# Calculated lattice parameter c and elastic constant C33 for crystals of space group R3 that contain sulfur

We calculated lattice parameter c and elastic constant C33 for 8 crystals of space group R3 that contain sulfur. The method was PET-OMat-S+D3(BJ), and the program was UPET 0.3.1.

| crystal | c (Å) | C33 (GPa) |
|---|---|---|
| AlGa2InS6 | 16.7294 | 138.2 |
| Li2ZrSO6 | 13.0205 | 269.1 |
| Hf3SeS5 | 17.4451 | 38.8 |
| Sn3Se4S2 | 17.9005 | 27.1 |
| Sn3Se5S | 17.9964 | 34.2 |
| AlIn3S6 | 17.2113 | 117.7 |
| Sn3SeS5 | 17.5950 | 13.2 |
| AlGaIn2S6 | 16.8731 | 117.7 |

For the elastic constant C33, Sn3SeS5 marks the low end of the table and Li2ZrSO6 the high end. The elastic constant C33 and the lattice parameter c tend to move in opposite directions. The tendency does not hold for Sn3Se5S and Sn3SeS5. Sn3Se5S has a higher elastic constant C33 (34.2 GPa vs. 13.2 GPa). Its lattice parameter c is nonetheless larger (17.9964 Å vs. 17.5950 Å). The mean elastic constant C33 is 28.3 GPa among the 4 crystals that contain selenium. It is 160.7 GPa among the others.